### Mean nearest-neighbour distance, maximum zone-centre phonon frequency without LO shift, density and minimum optical phonon frequency of crystals that contain gallium, calculated values

Here are the mean nearest-neighbour distance, maximum zone-centre phonon frequency without LO shift, density and minimum optical phonon frequency of 15 crystals that contain gallium. None of these values is taken from experiment: each comes from my own PET-OMAD-S calculation in UPET 0.3.1.

| crystal | mean nearest-neighbour distance (Å) | max. phonon at Γ, no LO shift (cm⁻¹) | density (g/cm³) | min. optical phonon at Γ (cm⁻¹) |
|---|---|---|---|---|
| GaSb (P4/mmm) | 3.17 | 112 | 6.944 | 46 |
| GaPt6Sb (P4/mmm) | 2.76 | 180 | 18.211 | 58 |
| Ga2GeTe4 (I-4m2) | 2.74 | 192 | 6.451 | -67 |
| Al2Ga (CdI2 type) | 2.83 | 277 | 4.159 | 83 |
| BaLi2Ga2 (I4/mmm) | 2.74 | 293 | 4.154 | 70 |
| GaIn3Sb2P2 (Cmm2) | 2.54 | 294 | 5.291 | 41 |
| Ga2In3As4P (Imm2) | 2.53 | 317 | 5.327 | 43 |
| NaLi2Ga2 (I4/mmm) | 2.64 | 356 | 2.846 | 49 |
| Ga3AlAs4 (P-4m2) | 2.45 | 368 | 4.883 | 64 |
| GaSbP6 (R3m) | 2.31 | 390 | 4.157 | 86 |
| GaRu2P (P2_1) | 2.33 | 442 | 9.323 | 127 |
| Al6GaBSb8 (P-42m) | 2.55 | 482 | 4.599 | 52 |
| Sc2GaIn2N5 (R-3m) | 2.23 | 619 | 6.717 | 77 |
| YGaN2 (Cm) | 2.04 | 692 | 5.494 | 79 |
| YAl2GaN4 (I4/mmm) | 2.04 | 730 | 5.321 | -218 |

In this table GaPt6Sb has the highest density, 18.211 g/cm³, and NaLi2Ga2 the lowest, 2.846 g/cm³. In this table I find no clear relation between the density and the maximum zone-centre phonon frequency without LO shift. I read the negative value among the phonon frequencies as an imaginary frequency. Its presence means the structure is unstable in this form.